This table gives degree of spin polarisation near the Fermi level and volume per atom for 12 crystals of three elements. Calculations done in VASP 6.6.1 at the rev-vdW-DF2 level.

| crystal | structure | degree of spin polarisation (%) | volume per atom (Å³) |
|---|---|---|---|
| VClO | Pmmn | 100.00 | 16.184 |
| CrPtSe4 | P-3m1 | 57.34 | 20.498 |
| Cr2SbTe2 | P6_3/mmc | 54.82 | 23.701 |
| FeRu2Sn | Heusler | 52.46 | 14.795 |
| TiMnSe3 | R3m | 45.21 | 20.599 |
| MnSiF6 | P4/mmm | 33.97 | 14.597 |
| MnFeTe2 | P-4m2 | 26.45 | 21.547 |
| MoSnCl4 | P2/m | 26.43 | 23.588 |
| FeCuO4 | Amm2 | 20.60 | 9.736 |
| MnPtSb | P4_2/mmc | 15.14 | 20.358 |
| CrPSe3 | C2/m | 6.31 | 21.789 |
| Mn2SeS | P4mm | 0.06 | 17.383 |

Degree of spin polarisation near the Fermi level and volume per atom do not follow each other here in any clear way. The degree of spin polarisation near the Fermi level of VClO is the highest here, 100.00 %. That of Mn2SeS is the lowest, 0.06 %.